# Results for point defects in crystals that contain platinum: maximum shift of a host atom and outward shift of the neighbours

The table lists maximum shift of a host atom and outward shift of the neighbours for 8 point defects in crystals that contain platinum, calculated with EAM in LAMMPS.

```
crystal     crystal structure                                                       defect  max. shift of a host atom (Å)  mean outward shift of neighbours (Å)
Fe12PdPt3              I4/mmm                   Pt vacancy (site 2 of 2), cell of 31 atoms                           0.06                                 -0.04
Fe2Co2NiPt               P4mm                  Co vacancy (13-fold site), cell of 23 atoms                           0.11                                 -0.05
FeCo2Pt                  Pmmm                          Fe-on-Pt antisite, cell of 32 atoms                           0.04                                 -0.03
FeNi2Pt                  Cmmm                                 Pt vacancy, cell of 31 atoms                           0.16                                 -0.07
CoNiPt                   P3m1                          Co-on-Pt antisite, cell of 27 atoms                           0.03                                 -0.03
FePt                   P4/mmm                                 Pt vacancy, cell of 31 atoms                           0.08                                 -0.06
AuPt3                    C2/c                                 Au vacancy, cell of 31 atoms                           0.12                                 -0.05
Pd4Pt                    R-3m  Pt-on-Pd antisite (next to 9 Pd and 3 Pt), cell of 35 atoms                           0.01                                  0.00
```

Among these crystals, the Pt vacancy in FeNi2Pt has the largest maximum shift of a host atom, 0.16 Å, and the Pt-on-Pd antisite in Pd4Pt has the smallest, 0.01 Å. There is a general tendency for a larger outward shift of the neighbours to go with a smaller maximum shift of a host atom. The tendency does not hold for the Au vacancy in AuPt3 and the Pt vacancy in FePt. Although the outward shift of the neighbours of the Au vacancy in AuPt3 is larger (-0.05 Å compared with -0.06 Å), its maximum shift of a host atom of 0.12 Å is larger than the 0.08 Å of the Pt vacancy in FePt.